# Minimum direct gap and effective hole mass for crystals that contain cadmium

For 14 crystals that contain cadmium we ran PBEsol calculations in VASP. The table shows the resulting minimum direct gap and effective hole mass.

```
crystal            minimum direct gap (eV)  hole mass (mₑ)
ZnCdHgS3 (Imm2)                        0.6           0.199
Zn3CdSe4 (P-43m)                       1.0           0.204
HfCd2GeO6 (R3)                         2.1           2.254
Cd4Pb4SeS7 (Cm)                        1.6           0.540
GaCd2AgS4 (I-42m)                      0.9           0.382
TiZnCdSe4 (I-4)                        1.3           0.755
CdZnS2 (Pm)                            1.3           0.353
CdTe (P6_3mc)                          0.7           0.154
Cd2Ge2AsP3 (C2)                        0.5           0.104
Cd4Te3Se (P-43m)                       0.5           0.125
Cd3PbS4 (R3m)                          1.4           0.901
MgCdTeSe (Pmm2)                        1.1           0.293
Mg4CdO5 (I4/mmm)                       2.8           0.628
CdPb4Te4S (R3m)                        0.6           0.201
```

If you compare pairs of crystals, the one with the larger effective hole mass mostly also has the larger minimum direct gap. The tendency does not hold for GaCd2AgS4 and MgCdTeSe. The effective hole mass of GaCd2AgS4 is 0.382 mₑ and that of MgCdTeSe is 0.293 mₑ, but the minimum direct gap of GaCd2AgS4 (0.9 eV) is smaller than that of MgCdTeSe (1.1 eV). A further counterexample: TiZnCdSe4 has a larger effective hole mass than Cd4Pb4SeS7 (0.755 mₑ and 0.540 mₑ), yet the minimum direct gap of TiZnCdSe4 is smaller, at 1.3 eV against 1.6 eV for Cd4Pb4SeS7. The 4 crystals that contain tellurium have a mean minimum direct gap of 0.7 eV. For the others the mean is 1.4 eV.